## Surface energy and mean nearest-neighbour distance of films with (100) faces

The table lists the surface energy and mean nearest-neighbour distance of 13 films with (100) faces. All values were calculated with PBEsol in VASP.

| crystal | crystal structure | film | surface energy (J/m²) | mean nearest-neighbour distance (Å) |
|---|---|---|---|---|
| HfGeO4(100) | I-4m2 | 3.8 Å | 0.86 | 1.864 |
| Ta2FeO6(100) | P4_2/mnm | 7.2 Å | 1.13 | 1.911 |
| HfTiO4(100) | C2/m | 10.1 Å | 1.07 | 1.939 |
| Cu2IN(100) | C2 | 9.3 Å | 0.34 | 1.983 |
| NiPdSiGe(100) | Pmn2_1 | 10.0 Å | 1.55 | 2.334 |
| RuMo(100) | C2 | 3.5 Å | 3.04 | 2.381 |
| CdHgS2(100) | Pmn2_1 | 8.3 Å | 0.29 | 2.477 |
| Ga3SbAs2(100) | C2 | 18.5 Å | 0.60 | 2.478 |
| TiPtSi2(100) | Pmn2_1 | 8.0 Å | 1.31 | 2.493 |
| TiW2(100) | Fmmm | 7.8 Å | 3.35 | 2.586 |
| In2WMoAs2(100) | C2/m | 4.7 Å | 0.87 | 2.734 |
| Y3Ru(100) | Pnma | 7.2 Å | 1.09 | 2.789 |
| KCdSb(100) | P4/nmm | 9.6 Å | 0.37 | 3.064 |

Compare the surface energy with the mean nearest-neighbour distance. No clear pattern appears. HfGeO4(100) (0.86 J/m²) and In2WMoAs2(100) (0.87 J/m²) are close in surface energy. In mean nearest-neighbour distance they are far apart, at 1.864 Å and 2.734 Å. The mean nearest-neighbour distance ranges from 1.864 Å for HfGeO4(100) to 3.064 Å for KCdSb(100).